## Calculated density of states near the Fermi level, density and lattice parameter a of crystals of space group P4mm that contain nitrogen

The table lists the density of states near the Fermi level, density and lattice parameter a of 7 crystals of space group P4mm that contain nitrogen, calculated with PBEsol in Quantum ESPRESSO. The mean atomic mass column is obtained from composition alone, not from the calculations.

\begin{tabular}{lrrrr}
\hline
crystal & DOS within 0.2 eV of the Fermi level (states/eV per atom) & mean atomic mass (u) & density (g/cm³) & a (Å) \\
\hline
Ta3Mo3N4 & 0.331 & 88.67 & 12.9 & 3.02 \\
HfV2WN2 & 0.536 & 82.04 & 11.9 & 3.07 \\
CrAlW2N2 & 0.597 & 79.11 & 11.8 & 2.89 \\
Ta3V3N4 & 0.463 & 75.17 & 11.6 & 3.00 \\
Ba2VBiN4 & 0.154 & 73.83 & 6.9 & 4.03 \\
Ti2HgN2 & 0.463 & 64.87 & 6.8 & 3.88 \\
ZrHfTi2N4 & 0.379 & 52.68 & 8.3 & 3.11 \\
\hline
\end{tabular}

- The data show a general trend of density falling with increasing lattice parameter a.
- Ta3Mo3N4 deviates from this trend: its lattice parameter a (3.02 Å) exceeds that of CrAlW2N2 (2.89 Å), yet its density (12.9 g/cm³) is higher than that of CrAlW2N2 (11.8 g/cm³).
- Lattice parameter a is almost the same for HfV2WN2 and ZrHfTi2N4 (3.07 Å, 3.11 Å), whereas their density values are 11.9 g/cm³ and 8.3 g/cm³.
- The largest lattice parameter a is found for Ba2VBiN4, the smallest lattice parameter a for CrAlW2N2.